## Oxygen vacancies and their calculated maximum atomic spin moment and gap between filled and empty levels

PBE calculations with GPAW were performed for 6 oxygen vacancies, and the resulting maximum atomic spin moment and gap between filled and empty levels are given in the table.

```
crystal    crystal structure                                              defect  max. spin moment of an atom (μB)  gap between filled and empty levels (eV)
ZrHf2MoO8               Amm2           O vacancy (site 2 of 6), cell of 23 atoms                             1.630                                       1.0
Hf2TiVO8                  Pm           O vacancy (site 6 of 8), cell of 23 atoms                             1.152                                       0.2
TaNbV2O10                 Pm           O vacancy (site 8 of 8), cell of 27 atoms                             1.093                                       0.1
NbVO5                     Cm  O vacancy (next to 1 Nb and 2 V), cell of 27 atoms                             0.789                                       0.1
CrBiO3                   R32           O vacancy (6-fold site), cell of 29 atoms                             3.241                                       0.0
MgNiO2                  R-3m                         O vacancy, cell of 27 atoms                             1.575                                       0.0
```

For the crystals considered here, maximum atomic spin moment and gap between filled and empty levels vary largely independently of each other.